Work function, density of states near the Fermi level and surface energy for a set of films with (101) faces

The work function, density of states near the Fermi level and surface energy in the following table are calculated values. They were obtained with PBEsol in Quantum ESPRESSO 7.5 for 8 films with (101) faces.

```
crystal        crystal structure    film  work function (eV)  DOS within 0.2 eV of the Fermi level (states/eV per atom)  surface energy (J/m²)
Zr2Ni(101)                I4/mcm  10.0 Å                 3.6                                                      1.146                   1.98
BaRu2P2(101)              I4/mmm   7.6 Å                 4.3                                                      0.771                   1.64
TiH2(101)                 I4/mmm   7.6 Å                 4.2                                                      0.523                   1.54
ScGa4Mo2(101)             I4/mmm   4.1 Å                 4.6                                                      0.679                   1.46
Al2Cu(101)                I4/mcm  11.3 Å                 4.6                                                      0.378                   1.34
RuSn2(101)                I4/mcm  10.6 Å                 4.5                                                      0.576                   1.13
SrCu2As2(101)             I4/mmm   3.9 Å                 4.6                                                      0.341                   0.80
Cu2GeSe4(101)              I-42m  14.3 Å                 5.4                                                      0.656                   0.36
```

As a tendency, a crystal with a higher surface energy has a smaller work function. ScGa4Mo2(101) and RuSn2(101) go against this tendency. The surface energy is 1.46 J/m² for ScGa4Mo2(101) and 1.13 J/m² for RuSn2(101), so it is higher for ScGa4Mo2(101), but the work function of ScGa4Mo2(101) is larger: 4.6 eV compared with 4.5 eV. On average, the surface energy is 0.83 J/m² for the 3 crystals that contain copper. For the remaining crystals it is 1.55 J/m².